The densities of states near the Fermi level of crystals of two elements from calculation

Listed in the table are the densities of states near the Fermi level of 9 crystals of two elements, computed with PBEsol using the SIESTA 5.4.2 code. The structures themselves come from an earlier relaxation with PBE, not from the method used for the properties. Do not mistake the mean atomic mass for a computed property, because it comes straight from the formula of each crystal.

```
crystal,structure,DOS within 0.2 eV of the Fermi level (states/eV per atom),mean atomic mass (u)
CrW2,P-3m1,0.90,139.89
LaY,R3m,1.52,113.91
NbMo5,P2/m,0.52,95.44
WO2,P4_2/mnm,0.30,71.95
Zr2Si,I4/mcm,0.55,70.18
Li5Bi,R32,0.39,40.61
Al3Ni2,P-3m1,0.26,39.67
Al2Cu,I4/mcm,0.34,39.17
Al3Ga,P2_1/m,0.39,37.67
```

LaY stands out with the highest density of states near the Fermi level in the table (1.52 states/eV per atom), while the lowest density of states near the Fermi level belongs to Al3Ni2 (0.26 states/eV per atom). If you sort the table by mean atomic mass, you will find that a higher mean atomic mass generally means a higher density of states near the Fermi level. Not every pair follows this pattern. Compare WO2 and Al3Ga: WO2 has the higher mean atomic mass, 71.95 u to 37.67 u, and still its density of states near the Fermi level, 0.30 states/eV per atom, is lower than the 0.39 states/eV per atom of Al3Ga. The 3 crystals that contain aluminium have a mean density of states near the Fermi level of 0.33 states/eV per atom, while the rest average 0.70 states/eV per atom.